### Computed net spin moment per atom and density of states near the Fermi level across crystals that contain iron

The table below lists the net spin moment per atom and density of states near the Fermi level of 16 crystals that contain iron. I calculate all values with PBEsol in GPAW. The structures come from an earlier relaxation with PBE, not with the method used here. Calculations of this kind cannot show that all of these crystals can be made. Some of them exist only on paper.

```
crystal      structure  net moment per atom (μB)  DOS within 0.2 eV of the Fermi level (states/eV per atom)
MnFeBi2O6           R3                       0.1                                                        0.4
Fe2CoPd         P4/mmm                       1.9                                                        0.7
MnFe4Ni3Pt2         Pm                       1.7                                                        0.7
FeCoNiPt          Pmmm                       1.4                                                        0.7
Fe2Co3Pt3        P-4m2                       1.5                                                        0.8
FeNiPdPt          Pmmm                       1.2                                                        0.8
Fe3CoNi2        P4/mmm                       1.8                                                        0.9
GaFe3            Fm-3m                       1.5                                                        0.9
Fe2CoAu         P4/mmm                       1.8                                                        1.0
Fe4Co3Ni          Cmmm                       2.1                                                        1.0
Fe5Pd            P-3m1                       2.3                                                        1.1
Fe2Co7Pt          P3m1                       1.7                                                        1.1
FePt5            P-3m1                       0.6                                                        1.3
Fe5Ni            P-6m2                       0.4                                                        1.4
FeSi         rock salt                       0.6                                                        1.5
CdFe2Hg        Heusler                       0.0                                                        1.9
```

Here the net spin moment per atom and the density of states near the Fermi level seem unrelated, at least in any way the table makes clear.